Listed in the table are the density, mean nearest-neighbour distance and formation energy of 12 crystals of space group P6_3/mmc that contain tellurium, computed with PET-OMat-S using the UPET 0.3.1 code.

\begin{tabular}{lrrr}
\hline
crystal & density (g/cm³) & mean nearest-neighbour distance (Å) & formation energy (eV/atom) \\
\hline
RbBiTe2 & 5.7 & 3.320 & -0.612 \\
BaZrTe3 & 5.8 & 3.111 & -1.177 \\
SrZrTe3 & 5.5 & 3.095 & -1.028 \\
SmTe & 6.0 & 3.086 & -1.161 \\
CaZrTe3 & 5.2 & 3.079 & -0.855 \\
ZrPbTe3 & 6.8 & 3.074 & -0.391 \\
CaTaTe3 & 6.7 & 2.972 & -0.539 \\
TaPbTe3 & 8.4 & 2.966 & -0.105 \\
ScTe & 5.6 & 2.927 & -1.151 \\
CdTe & 5.7 & 2.874 & -0.328 \\
AlInTe3 & 5.4 & 2.820 & -0.199 \\
NiTe & 8.3 & 2.622 & -0.133 \\
\hline
\end{tabular}

The mean nearest-neighbour distance runs against the formation energy here. In most pairs of crystals, the one with the higher formation energy has the smaller mean nearest-neighbour distance. Not every pair follows this pattern. Compare RbBiTe2 and SmTe: RbBiTe2 has the higher formation energy, -0.612 eV/atom to -1.161 eV/atom, and still its mean nearest-neighbour distance, 3.320 Å, is larger than the 3.086 Å of SmTe. Compare CaZrTe3 -0.855 eV/atom, SrZrTe3 -1.028 eV/atom, BaZrTe3 -1.177 eV/atom. These crystals differ in one element only, taken from successive periods of the same group, and each step down brings a fall in formation energy. The formation energy is highest for TaPbTe3 (-0.105 eV/atom) and lowest for BaZrTe3 (-1.177 eV/atom).